Calculated formation energy, density and volume per atom of crystals of space group R3

For 14 crystals of space group R3, the formation energy, density and volume per atom were calculated with MACE-MPA-0, using MACE, and are listed below. The mean atomic mass follows from the chemical formula and is not a result of the calculations.

| crystal | formation energy (eV/atom) | density (g/cm³) | volume per atom (Å³) | mean atomic mass (u) |
|---|---|---|---|---|
| YSc3O6 | -3.66 | 4.21 | 12.6 | 32 |
| Y3Al4InO12 | -3.02 | 4.92 | 11.5 | 34 |
| LuAlGa2O6 | -2.69 | 6.97 | 10.4 | 44 |
| Sc2GeSnO6 | -2.50 | 4.88 | 12.8 | 38 |
| TiAlGa2O6 | -2.50 | 5.21 | 9.9 | 31 |
| HfZn2GeO6 | -2.22 | 7.27 | 10.9 | 48 |
| ScGaIn6O12 | -1.98 | 6.53 | 12.7 | 50 |
| GaIn2BiO6 | -1.66 | 7.69 | 13.0 | 60 |
| NbAlCd2S6 | -0.71 | 4.20 | 21.2 | 54 |
| Co3PdSi3Ge | -0.42 | 7.65 | 11.9 | 55 |
| AlGa5As4P2 | -0.40 | 4.49 | 22.7 | 61 |
| Co3MoSi3Ge | -0.40 | 7.33 | 12.2 | 54 |
| Pt4SiGe3 | -0.37 | 13.27 | 16.1 | 128 |
| Ru4GeSn3 | -0.13 | 10.36 | 16.7 | 104 |

- The volume per atom ranges from 9.9 Å³ for TiAlGa2O6 to 22.7 Å³ for AlGa5As4P2.
- The volume per atom and the mean atomic mass tend to rise together: where the volume per atom is larger, the mean atomic mass is mostly higher as well.
- Compared with HfZn2GeO6, YSc3O6 has a larger volume per atom (12.6 Å³ against 10.9 Å³) but a mean atomic mass that is lower (32 u against 48 u). This pair runs against the tendency.
- The comparison of Sc2GeSnO6 with Co3PdSi3Ge gives a further exception. Although the volume per atom of Sc2GeSnO6 is larger (12.8 Å³ against 11.9 Å³), its mean atomic mass is lower than that of Co3PdSi3Ge (38 u against 55 u).